### Computed formation energy and band gap in crystals that contain chlorine

Each of the 17 crystals that contain chlorine below was calculated with r2SCAN in GPAW, and the table gives the resulting formation energy and band gap.

| crystal | structure | formation energy (eV/atom) | band gap (eV) |
|---|---|---|---|
| CsLi2Cl3 | Cmcm | -2.123 | 6.265 |
| CsRbNaYCl6 | F-43m | -2.457 | 5.653 |
| CsNaCl2 | Cmcm | -2.157 | 5.489 |
| KSrCl3 | P4/mbm | -2.552 | 5.431 |
| Cs2BrCl | R-3m | -2.183 | 5.071 |
| RbK2ScCl6 | Fm-3m | -2.282 | 4.617 |
| CsYBr2Cl2 | R3m | -2.324 | 4.529 |
| Cs2NaLaCl6 | P4/mmm | -2.429 | 4.268 |
| CsAgCl2 | P-3m1 | -1.350 | 3.155 |
| CsTlICl | P4mm | -1.533 | 3.025 |
| Cs2InAgCl4F2 | I4/mmm | -1.974 | 1.980 |
| LiTlCl3 | Fm-3m | -1.081 | 1.056 |
| Cs4As3Cl3 | Cm | -1.272 | 0.574 |
| Cs2AuSbCl6 | Fm-3m | -1.391 | 0.431 |
| Mg2FeCl6 | Fm-3m | -1.061 | 0.000 |
| Ag3SCl2 | Immm | -0.403 | 0.000 |
| MgZnAsCl | P3m1 | -0.678 | 0.000 |

In most cases a crystal whose formation energy is higher than another's has a band gap that is smaller. Compare CsLi2Cl3 and Cs2NaLaCl6: the formation energy is -2.123 eV/atom for CsLi2Cl3 and -2.429 eV/atom for Cs2NaLaCl6, while the band gap is 6.265 eV and 4.268 eV. So here the higher formation energy goes with the larger band gap. The 3 crystals that contain sodium have a mean band gap of 5.137 eV, the others one of 2.581 eV.

Calculations of this kind do not show whether all of these crystals can be made. Some of them exist only on paper.